Band gaps of crystals of space group C2/m that contain selenium from calculation

We calculated the band gaps of 6 crystals of space group C2/m that contain selenium with PW91 in VASP. The results are collected in the table. The crystal structures were relaxed beforehand with PBE. Unlike the other columns, the mean atomic mass requires no calculation beyond the formula.

```
crystal,band gap (eV),mean atomic mass (u)
Pb5Te2Se3,0.547,152.8
Pb3TeSe2,0.507,151.2
Pb3SeS2,0.414,127.4
Cd2TeSe,0.000,107.8
Cd2SeS,0.216,84.0
Ti5TlSe8,0.000,76.8
```

As a tendency, the band gap is larger for the crystals with a higher mean atomic mass. Cd2TeSe does not follow this tendency: its mean atomic mass is higher than that of Cd2SeS (107.8 u compared with 84.0 u), yet its band gap is smaller (0.000 eV compared with 0.216 eV). The 3 crystals that contain lead have a mean band gap of 0.489 eV. For the others, the mean is 0.072 eV.